The volume per atom and density of 8 crystals of three elements, calculated at the r2SCAN+rVV10 level with the unnamed code, are listed in the table. The mean atomic mass column is determined by the formula of each crystal, not by the calculations.

```
crystal   structure  mean atomic mass (u)  volume per atom (Å³)  density (g/cm³)
Li5BrCl4     I4/mmm                 25.64                  17.2            2.476
TaCu3S4       P-43m                 62.48                  20.2            5.135
As4Te3S3       C2/m                 77.87                  24.9            5.183
CdSn5S6          Pm                 74.86                  23.7            5.253
Zn5CdO6        P3m1                 44.61                  12.3            6.001
Ge2SnN4        Imma                 45.71                  10.9            6.944
HfSiC2           Cm                 57.65                  12.8            7.493
GeSn2Pb5       P3m1                168.26                  37.0            7.561
```

The upper end of the volume per atom range is occupied by GeSn2Pb5 (37.0 Å³) and the lower end by Ge2SnN4 (10.9 Å³). As a general tendency, crystals whose mean atomic mass is higher also have a larger volume per atom. An exception is provided by Ge2SnN4 and Li5BrCl4: Ge2SnN4 has the higher mean atomic mass (45.71 u against 25.64 u), yet its volume per atom is smaller (10.9 Å³ against 17.2 Å³).